Results for crystals that contain aluminium: band gap, mean nearest-neighbour distance and effective hole mass

The table lists band gap, mean nearest-neighbour distance and effective hole mass for 11 crystals that contain aluminium. I calculated every value with r2SCAN, running VASP.

| crystal | structure | band gap (eV) | mean nearest-neighbour distance (Å) | hole mass (mₑ) |
|---|---|---|---|---|
| VAlO4 | Cmcm | 3.5 | 1.74 | 1.94 |
| AlGa3In2Sb2As4 | C2 | 0.3 | 2.54 | 0.07 |
| ScAlO3 | Imma | 4.0 | 1.91 | 1.31 |
| ScAlCd4O7 | P6_3/mmc | 0.7 | 2.08 | 4.35 |
| Al3Ga2Sb4P | R3m | 0.4 | 2.57 | 0.15 |
| AlGa2BAs4 | Cm | 0.8 | 2.27 | 0.17 |
| Al2Ga5InSb2P6 | Fmm2 | 1.0 | 2.43 | 0.22 |
| AlIn3N4 | C2/m | 1.1 | 2.16 | 0.84 |
| AlGa4As5 | Cm | 1.2 | 2.45 | 0.15 |
| Al3GaSb3P | Pm | 0.7 | 2.53 | 0.23 |
| Al4GeO8 | C2/m | 4.8 | 1.79 | 4.45 |

Crystals with a larger effective hole mass mostly have a smaller mean nearest-neighbour distance, though not in every case. Compare Al3GaSb3P with AlGa2BAs4. The effective hole mass of Al3GaSb3P is larger (0.23 mₑ against 0.17 mₑ), and still its mean nearest-neighbour distance of 2.53 Å is larger than that of AlGa2BAs4, which is 2.27 Å. In terms of mean nearest-neighbour distance, the range runs from 1.74 Å for VAlO4 up to 2.57 Å for Al3Ga2Sb4P.